**Crystals of space group P3m1: calculated effective hole mass, maximum zone-centre phonon frequency without LO shift and effective electron mass**

Calculations with Quantum ESPRESSO at the PBEsol level supply the effective hole mass, maximum zone-centre phonon frequency without LO shift and effective electron mass of the 12 crystals of space group P3m1 assembled in the table.

```
crystal   hole mass (mₑ)  max. phonon at Γ, no LO shift (cm⁻¹)  electron mass (mₑ)
AlGaBP3             0.27                                 705.9               0.396
Al3InN4             0.71                                 807.9               0.258
AlGa2P3             0.24                                 440.5               0.360
ZnCd2S3             0.31                                 324.9               0.128
InBN2               0.38                                1138.2               0.178
MgCd2Te3            0.21                                 255.9               0.088
MgCd2S3             0.39                                 353.2               0.161
MgZnHgS3            0.32                                 364.3               0.128
InB2PN2             0.32                                 963.3               0.219
MgZnTe2             0.30                                 263.8               0.119
Al2CS               0.53                                 724.5               0.375
Al3Sb2As            0.18                                 353.9               0.097
```

Taken together, the entries show the effective electron mass growing with the maximum zone-centre phonon frequency without LO shift in most cases, so that a higher maximum zone-centre phonon frequency without LO shift mostly goes with a larger effective electron mass. A counterexample is provided by InBN2, whose maximum zone-centre phonon frequency without LO shift is higher than that of AlGaBP3 (1138.2 cm⁻¹ against 705.9 cm⁻¹) while its effective electron mass is smaller (0.178 mₑ against 0.396 mₑ). MgCd2Te3 has the lowest maximum zone-centre phonon frequency without LO shift in the table, 255.9 cm⁻¹, whereas that of InBN2, 1138.2 cm⁻¹, is the highest. The 3 crystals that contain indium have a mean maximum zone-centre phonon frequency without LO shift of 969.8 cm⁻¹, compared with 420.8 cm⁻¹ for the remainder.